For 8 crystals that contain silicon, we calculated the density and volume per atom with PBE in CP2K, and the results are listed in the table. Unlike the other columns, the mean atomic mass needs no calculation, since the formula alone fixes it.

```
crystal	density (g/cm³)	mean atomic mass (u)	volume per atom (Å³)
HfSi2N4 (Cc)	6.39	41.53	10.80
Si7Sn2C3 (Cm)	4.05	39.17	16.06
ZrSi3O8 (C2/m)	4.57	25.29	9.20
NbSi2C3 (P3m1)	4.36	30.85	11.76
SrSi2 (CdI2 type)	3.37	47.93	23.61
Ir4SiGe3 (Cm)	12.88	126.86	16.35
Si2Ge4SnPb (Pm)	5.27	84.07	26.47
Ni3PdSi4 (Pm)	6.30	49.35	13.02
```

- You will see that mean atomic mass and volume per atom tend to rise together: where the mean atomic mass is higher, the volume per atom is mostly larger as well.
- HfSi2N4 and Si7Sn2C3 run against this: HfSi2N4 has the higher mean atomic mass (41.53 u against 39.17 u), yet its volume per atom is smaller (10.80 Å³ against 16.06 Å³).
- If we sort the table by volume per atom, Si2Ge4SnPb comes out on top with 26.47 Å³ and ZrSi3O8 at the bottom with 9.20 Å³.